**Crystals that contain gold: calculated mean nearest-neighbour distance, minimum optical phonon frequency and maximum zone-centre phonon frequency without LO shift**

Calculations with SevenNet-l3i5 in SevenNet were carried out for 11 crystals that contain gold, and the resulting mean nearest-neighbour distance, minimum optical phonon frequency and maximum zone-centre phonon frequency without LO shift are collected below.

\begin{tabular}{lrrrr}
\hline
crystal & structure & mean nearest-neighbour distance (Å) & min. optical phonon at Γ (cm⁻¹) & max. phonon at Γ, no LO shift (cm⁻¹) \\
\hline
LiAuB2C2 & P-3m1 & 1.885 & 22.7 & 1091.16 \\
AlAuHgO4 & R3m & 2.040 & -141.4 & 645.23 \\
InAuO & P-42m & 2.127 & -185.5 & 524.31 \\
ScAuF4 & R-3m & 2.187 & 53.5 & 476.86 \\
AuPtSi2 & P2\_1/m & 2.421 & 18.3 & 377.05 \\
AlAuTe2 & I-42d & 2.712 & 30.3 & 283.13 \\
ScZnAu6 & P4/mmm & 2.923 & 27.7 & 181.69 \\
Hf2Au & I4/mmm & 2.986 & 73.7 & 146.90 \\
InCu2Au & F-43m & 2.755 & 79.4 & 141.09 \\
CuAuPtSn & F-43m & 2.807 & 64.6 & 136.52 \\
Cu2AuSn & F-43m & 2.779 & 65.1 & 125.13 \\
\hline
\end{tabular}

On the whole, the mean nearest-neighbour distance is smaller where the maximum zone-centre phonon frequency without LO shift is higher, although the tendency is not strict. An exception is seen for Hf2Au and Cu2AuSn: Hf2Au has the higher maximum zone-centre phonon frequency without LO shift of the two (146.90 cm⁻¹ against 125.13 cm⁻¹), yet its mean nearest-neighbour distance is larger (2.986 Å against 2.779 Å). Values of the mean nearest-neighbour distance range from 1.885 Å for LiAuB2C2 to 2.986 Å for Hf2Au. The phonon frequencies are tabulated with imaginary values shown as negative. Any such value implies that the structure, in this form, is not stable.